# Maximum atomic spin moments of crystals of four elements

The maximum atomic spin moments given here for 7 crystals of four elements were obtained by calculation, using r2SCAN as implemented in VASP 6.6.1. The geometries were not relaxed with the method used for the values here, but with PBE+U. The mean atomic mass in the table is not a result of the calculations. It follows directly from the chemical formula.

\begin{tabular}{lrrr}
\hline
crystal & structure & mean atomic mass (u) & max. spin moment of an atom (μB) \\
\hline
NaLiV3O7 & Fmmm & 24.56 & 0.94 \\
CaLaVO4 & Aem2 & 41.99 & 1.79 \\
MnNi2BiO6 & R3 & 47.73 & 2.89 \\
VSnBiO5 & P-1 & 57.33 & 0.00 \\
Mg2MnCoO5 & Ima2 & 26.94 & 3.01 \\
Mg2Nb2Mn2O9 & P-3c1 & 32.55 & 4.49 \\
Li2V3NiO10 & Pm & 24.09 & 1.86 \\
\hline
\end{tabular}

The mean atomic mass does not follow the maximum atomic spin moment in any clear way here.

The calculations say nothing about whether all of these crystals can be made, and a few of them exist only on paper.